Net spin moments per atom for crystals that contain europium

Below you will find 9 crystals that contain europium. Their net spin moments per atom were computed with PBE in FLEUR. The mean atomic mass does not come out of the calculations but follows from the chemical formula.

```
crystal   structure  mean atomic mass (u)  net moment per atom (μB)
Eu2TeS       P4/mmm                 115.9                      3.49
EuO       rock salt                  84.0                      3.47
EuSnAsN        P3m1                  89.9                      1.76
EuPbTe2        R-3m                 153.6                      1.75
EuZnS2         R-3m                  70.4                      1.75
BaEuO2       P4/mmm                  80.3                      1.75
EuSnN2         P3m1                  74.7                      1.66
EuZn2SeC       P3m1                  74.7                      1.40
SrEuAl8        Cmmm                  45.5                      0.69
```

On the whole, a higher mean atomic mass goes with a larger net spin moment per atom in this table. Expect some exceptions. Compare EuPbTe2 with EuO: EuPbTe2 has a higher mean atomic mass (153.6 u versus 84.0 u), and still its net spin moment per atom of 1.75 μB is smaller than the 3.47 μB of EuO. The largest net spin moment per atom in the table belongs to Eu2TeS (3.49 μB). The smallest net spin moment per atom belongs to SrEuAl8 (0.69 μB).